Table of mean nearest-neighbour distance and density for crystals that contain scandium

In the following table, 8 crystals that contain scandium are compared by their mean nearest-neighbour distance and density, as calculated with RPBE in SIESTA 5.4.2. The chemical formula fixes the mean atomic mass, so this quantity requires no calculation.

```
crystal     structure  mean nearest-neighbour distance (Å)  density (g/cm³)  mean atomic mass (u)
ScB2           P6/mmm                               2.0630              3.6                    22
ScN         rock salt                               2.2725              4.2                    29
Sc3InO6            R3                               2.0986              4.6                    35
LaSc2AlO6          R3                               2.0492              4.6                    35
CsScMo2O8       P-3m1                               1.9562              3.1                    41
LiScZrHfO6        I-4                               2.1543              5.4                    42
Ca2ScAuO4      P4/mmm                               2.2560              5.4                    48
Ba2ScNbO6       Fm-3m                               2.2273              5.8                    51
```

- A higher mean atomic mass tends to go with a higher density, although the relation is not strict.
- Against this tendency, the density of CsScMo2O8 is lower than that of ScN, 3.1 g/cm³ as opposed to 4.2 g/cm³, even though CsScMo2O8 has the higher mean atomic mass of the two (41 u as opposed to 29 u).
- Despite heavier atoms, CsScMo2O8 is less dense than ScN. Its volume per atom of 22.2 Å³, compared with 11.7 Å³ for ScN, accounts for this, since density is mean atomic mass over volume per atom.
- The highest density belongs to Ba2ScNbO6 (5.8 g/cm³), the lowest to CsScMo2O8 (3.1 g/cm³).